The table lists density, volume per atom and band gap for 9 crystals of space group C2/c, all calculated with PBEsol in Quantum ESPRESSO. With PBEsol, calculated band gaps tend to come out smaller than measured values.

| crystal | density (g/cm³) | volume per atom (Å³) | band gap (eV) |
|---|---|---|---|
| GaAuO3 | 8.75 | 11.939 | 1.24 |
| BaCaPdO3 | 6.01 | 15.270 | 0.00 |
| PdAs2 | 7.32 | 19.389 | 0.32 |
| Y2InN3 | 6.73 | 13.763 | 1.35 |
| BaC2 | 3.94 | 22.674 | 1.98 |
| SrC2 | 3.32 | 18.629 | 2.00 |
| CaC2 | 2.29 | 15.518 | 1.71 |
| In2O3 | 5.31 | 17.358 | 1.26 |
| MgC2 | 2.24 | 11.920 | 2.81 |

There is a general tendency for a larger band gap to come with a lower density. Not every pair follows the tendency. The band gap of GaAuO3 is larger than that of BaCaPdO3 (1.24 eV versus 0.00 eV), while its density of 8.75 g/cm³ is higher than the 6.01 g/cm³ of BaCaPdO3. Those that contain carbon, 4 in number, average a density of 2.95 g/cm³. For the other crystals the mean is 6.82 g/cm³. At the top of the range sits GaAuO3, with a density of 8.75 g/cm³. MgC2 is at the bottom with 2.24 g/cm³.